## Point defects in crystals that contain indium: outward shift of the neighbours and maximum shift of a host atom

Calculated values of outward shift of the neighbours and maximum shift of a host atom are reported here for 16 point defects in crystals that contain indium. All calculations used MACE-MPA-0 as implemented in MACE 0.3.16.

```
crystal     crystal structure                                                     defect  mean outward shift of neighbours (Å)  max. shift of a host atom (Å)
InPt5As                P4/mmm                        As-on-In antisite, cell of 28 atoms                                 -0.01                            0.0
AlIn2AsP2               P-3m1                         P-on-As antisite, cell of 24 atoms                                 -0.06                            0.1
GaInAs2                   R3m          As-on-In antisite (site 2 of 2), cell of 32 atoms                                 -0.05                            0.1
GaIn3As4                P-43m                        As-on-Ga antisite, cell of 32 atoms                                  0.08                            0.1
InPt6Sb                P4/mmm                               In vacancy, cell of 31 atoms                                 -0.07                            0.1
LiLaIn6                P4/mmm                        La-on-Li antisite, cell of 32 atoms                                  0.10                            0.1
Ga3InSb4                P-4m2                        Ga-on-In antisite, cell of 32 atoms                                 -0.13                            0.1
Al3In                  I4/mmm                               In vacancy, cell of 35 atoms                                 -0.13                            0.1
LiInTe2                 I-42d                        Te-on-In antisite, cell of 32 atoms                                  0.15                            0.2
ScInN2                  P-3m1                 Sc vacancy (site 1 of 2), cell of 35 atoms                                  0.16                            0.2
In2O3                    Ia-3                 In vacancy (site 2 of 2), cell of 39 atoms                                  0.26                            0.3
GaInP2                   P3m1                               In vacancy, cell of 35 atoms                                 -0.25                            0.3
ScInTe2                   R3m                 Te vacancy (site 1 of 2), cell of 27 atoms                                  0.24                            0.3
Al2GaInO6                  Cm  O vacancy (next to 2 Al, 1 Ga and 1 In), cell of 29 atoms                                 -0.02                            0.3
In2CS                     R3m                 In vacancy (4-fold site), cell of 27 atoms                                  0.44                            0.4
ScInSiGeO7                 P1                  O vacancy (site 5 of 7), cell of 32 atoms                                 -0.40                            0.6
```

In this table, outward shift of the neighbours and maximum shift of a host atom appear unrelated. The largest outward shift of the neighbours in the table belongs to the In vacancy in In2CS (0.44 Å), the smallest to the O vacancy in ScInSiGeO7 (-0.40 Å).